# Calculated values of minimum direct gaps for crystals of four elements

For 14 crystals of four elements, the table gives the minimum direct gaps as we calculate them with HSE06, using VASP 6.6.1. These calculations start from structures that we relax beforehand with r2SCAN+rVV10. The formula alone gives the mean atomic mass, so this column is not a calculated result.

| crystal | mean atomic mass (u) | minimum direct gap (eV) |
|---|---|---|
| ZnCdPb2O4 (P4mm) | 82.02 | 2.6 |
| Mg2ZnSn3O6 (Pm) | 47.18 | 2.2 |
| MgCdSn2O4 (P4mm) | 54.77 | 1.9 |
| Au3AsSeS2 (Cm) | 115.56 | 1.8 |
| NbTl3P2Cl2 (Fmm2) | 104.86 | 1.7 |
| Sc4GeTe6S (P-3m1) | 87.51 | 1.3 |
| Ge8Te3Se4S (Pm) | 81.99 | 1.1 |
| ScInGe2Te5 (P3m1) | 104.78 | 1.1 |
| InGeBi3Se7 (P3m1) | 113.93 | 1.0 |
| Pb4Bi2Te2S5 (R-3m) | 127.87 | 0.9 |
| SnBiSbTe4 (R-3m) | 137.12 | 0.6 |
| Pb4As2Te2S5 (R-3m) | 107.24 | 0.6 |
| Pb4P2Te2S5 (R-3m) | 100.48 | 0.4 |
| SnPbTeSe (Pm) | 133.12 | 0.2 |

The mean atomic mass tends to fall as the minimum direct gap rises: where the minimum direct gap is larger, the mean atomic mass is mostly lower. Au3AsSeS2 and Pb4P2Te2S5 go against this tendency: Au3AsSeS2 has the larger minimum direct gap (1.8 eV against 0.4 eV), yet its mean atomic mass is higher, 115.56 u against 100.48 u.